### Calculated maximum atomic spin moment and degree of spin polarisation near the Fermi level of crystals that contain phosphorus

The table lists the maximum atomic spin moment and degree of spin polarisation near the Fermi level of 10 crystals that contain phosphorus, calculated with r2SCAN in the unnamed code. Prior to these calculations, the structures had been relaxed with PBEsol. Mean atomic masses are given for reference and were obtained from the formulae, not from the calculations.

```
crystal,mean atomic mass (u),max. spin moment of an atom (μB),degree of spin polarisation (%)
Mn2P (P-62m),46.95,3.0,62.4
MnFeP2 (Pmn2_1),43.18,1.1,55.1
MnP (Pnma),42.96,1.6,52.4
FeP (Pnma),43.41,0.5,31.7
MnNiB2P2 (Pm),32.87,2.1,19.0
BaMn2P2 (I4/mmm),61.83,1.8,18.9
NaMnP (P4/nmm),36.30,2.0,18.0
FeNiP4 (P2/m),39.74,0.7,16.3
MnRhB2P2 (Pm),40.24,1.9,9.7
Mn3WAs2P2 (Pm),70.06,2.6,0.4
```

For Mn2P, a maximum atomic spin moment of 3.0 μB is obtained, the largest in the table. The smallest, 0.5 μB, is obtained for FeP. For the crystals listed, the maximum atomic spin moment shows no clear dependence on the mean atomic mass. If the table is divided, the 3 crystals that contain iron give a mean maximum atomic spin moment of 0.8 μB, and the others give 2.1 μB.